Ionisation energy, electron affinity, band gap and surface energy of films that contain tin

Here we report the ionisation energy, electron affinity, band gap and surface energy for 10 films that contain tin, all calculated with r2SCAN using the unnamed plane-wave code.

```
crystal            crystal structure    film  ionisation energy (eV)  electron affinity (eV)  band gap (eV)  surface energy (J/m²)
Sn3N4(0001)                   P6_3/m   5.2 Å                   5.816                    5.62           0.19                  1.853
Ca2SnO4(100)                    Pbam  14.3 Å                   5.790                    3.57           2.22                  1.763
CdSnO3(11-20)                    R-3   5.5 Å                   6.868                    5.04           1.83                  1.226
NaSnP(11-20)                  P6_3mc   9.8 Å                   3.873                    3.53           0.34                  0.708
BeSnSb2(110)                   I-42d  10.7 Å                   4.739                    4.59           0.15                  0.696
GeSnSeS(11-20)                   R3m   6.0 Å                   5.148                    4.16           0.99                  0.320
SnPb2Se3(100)                   Immm   8.5 Å                   4.630                    3.45           1.18                  0.241
Ag2SnSeS2(100)                Cmc2_1  12.2 Å                   5.588                    4.38           1.20                  0.190
CdSn4Se5(110)                   I4/m  13.2 Å                   4.348                    3.76           0.59                  0.189
GeSn4Te4Se(11-20)                R3m   4.3 Å                   4.914                    3.78           1.13                  0.178
```

Crystals with a higher ionisation energy mostly have a larger electron affinity as well. Compare Ca2SnO4(100) with BeSnSb2(110): Ca2SnO4(100) has a higher ionisation energy (5.790 eV against 4.739 eV), and still its electron affinity is smaller (3.57 eV against 4.59 eV). At 5.62 eV, the electron affinity of Sn3N4(0001) is the largest in the table. SnPb2Se3(100) sits at the other end with 3.45 eV. Nearly equal ionisation energies (5.816 eV for Sn3N4(0001), 5.790 eV for Ca2SnO4(100)) go with clearly different electron affinities (5.62 eV and 3.57 eV).